For 9 films with (010) faces, the minimum direct gap and electron affinity listed here come from calculations with PBE, carried out in Quantum ESPRESSO 7.5.

| crystal | crystal structure | film | minimum direct gap (eV) | electron affinity (eV) |
|---|---|---|---|---|
| Ti2N2O(010) | Cmc2_1 | 12.1 Å | 1.9 | 2.76 |
| SiGe(010) | Pmm2 | 5.9 Å, H-capped | 1.6 | 3.20 |
| MgSn2O3(010) | P2_1/m | 4.0 Å | 2.1 | 2.77 |
| CaV2O6(010) | C2/m | 5.5 Å | 2.8 | 4.67 |
| ZrGeO4(010) | P2_1/m | 5.6 Å | 3.4 | 3.59 |
| LaLuO3(010) | P2_1/m | 5.6 Å | 2.6 | 1.42 |
| Al2CO(010) | Ima2 | 7.8 Å | 0.6 | 3.61 |
| GaCuAsCl(010) | Cc | 7.9 Å | 1.2 | 3.74 |
| YTaO4(010) | C2/c | 5.5 Å | 4.1 | 3.00 |

Comparing the minimum direct gap with the electron affinity reveals no obvious pattern among these crystals. The largest minimum direct gap in the table belongs to YTaO4(010), at 4.1 eV, while Al2CO(010) sits at the other end with 0.6 eV.